## Density and volume per atom across crystals that contain niobium

We ran PBEsol calculations in VASP on 14 crystals that contain niobium, and what you see in the table are the resulting density and volume per atom. The mean atomic mass isn't something we calculated. It follows directly from the formula.

```
crystal              mean atomic mass (u)  density (g/cm³)  volume per atom (Å³)
LuNbMo4 (F-43m)                    108.61           10.261                  17.6
NbNi (Pmma)                         75.80            9.140                  13.8
NbFe2 (cubic Laves)                 68.20            9.100                  12.4
TaNbMo2P4 (Pmm2)                    73.71            8.259                  14.8
Hf3Nb2Se10 (I4/mmm)                100.73            7.662                  21.8
TiNbCN (Cm)                         41.70            6.790                  10.2
ZrTi2NbN4 (Cmmm)                    41.99            6.764                  10.3
NbBiSe4 (Cmmm)                     102.96            6.224                  27.5
HfTiNb2Si8 (Imm2)                   53.07            5.957                  14.8
LiNbN2 (R-3m)                       31.96            5.209                  10.2
Li2Nb2Se3O3 (R3)                    48.46            5.052                  15.9
Nb2Se5 (Pmmn)                       82.95            4.726                  29.1
LiNbO3 (R3)                         29.57            4.322                  11.4
TiNbAl10 (P312)                     34.22            3.552                  16.0
```

Take the 4 crystals that contain selenium. Their mean volume per atom is 23.6 Å³. For the remaining crystals it's 13.2 Å³. If you sort by volume per atom, you'll see that the mean atomic mass mostly goes up along with it, so a larger volume per atom tends to come with a higher mean atomic mass. If you compare TiNbAl10 with NbFe2, it goes against the trend. TiNbAl10 has the larger volume per atom (16.0 Å³ against 12.4 Å³), and still its mean atomic mass (34.22 u) is lower than that of NbFe2 (68.20 u). There is another exception in Li2Nb2Se3O3 and NbNi. Of the two, Li2Nb2Se3O3 has the larger volume per atom, 15.9 Å³ against 13.8 Å³, yet its mean atomic mass is lower than that of NbNi: 48.46 u compared with 75.80 u.